For 9 chlorine-doped crystals I calculated the change in volume per atom, substitution energy and distance to the site's neighbours with PBE in the unnamed code. The results are in the table that follows.

```
crystal    crystal structure                                                               defect  change in volume (%)  substitution energy (eV)  mean distance to neighbours (Å)
Al2P3H3O9             P6_3/m                                           Cl-doped, cell of 34 atoms                   5.8                     4.520                            2.333
Hf2W2C3                 R-3m                                           Cl-doped, cell of 28 atoms                   3.3                     3.217                            2.541
BaTiO3                  Cmm2  Cl-doped, +2.4% biaxial strain in the (110) plane, cell of 30 atoms                   2.5                     3.041                            2.414
La4Se3S                Pm-3m                                           Cl-doped, cell of 32 atoms                   0.4                     0.898                            3.187
CdS                   P6_3mc                                           Cl-doped, cell of 48 atoms                   1.4                     0.329                            2.818
MnZn2Te3                Imm2                                           Cl-doped, cell of 36 atoms                   0.1                     0.179                            2.879
Mo6SnS8                  R-3                                           Cl-doped, cell of 30 atoms                   0.7                    -0.231                            2.464
PbSe               rock salt                                           Cl-doped, cell of 32 atoms                   0.3                    -0.257                            3.208
Ga13Ge2                 R-3m                                           Cl-doped, cell of 30 atoms                   0.7                    -1.036                            2.428
```

Of all entries, Cl-doped Al2P3H3O9 shows the largest change in volume per atom (5.8 %), while Cl-doped MnZn2Te3 shows the smallest change in volume per atom (0.1 %). The data show an inverse link between change in volume per atom and distance to the site's neighbours, although some crystals may not follow it. I find that Cl-doped Hf2W2C3 and Cl-doped Ga13Ge2 break the tendency. Cl-doped Hf2W2C3 has the larger change in volume per atom (3.3 % to 0.7 %), while its distance to the site's neighbours, 2.541 Å, is larger than that of Cl-doped Ga13Ge2, 2.428 Å.

Defect energies are given for neutral defects, with atoms exchanged with the pure elements.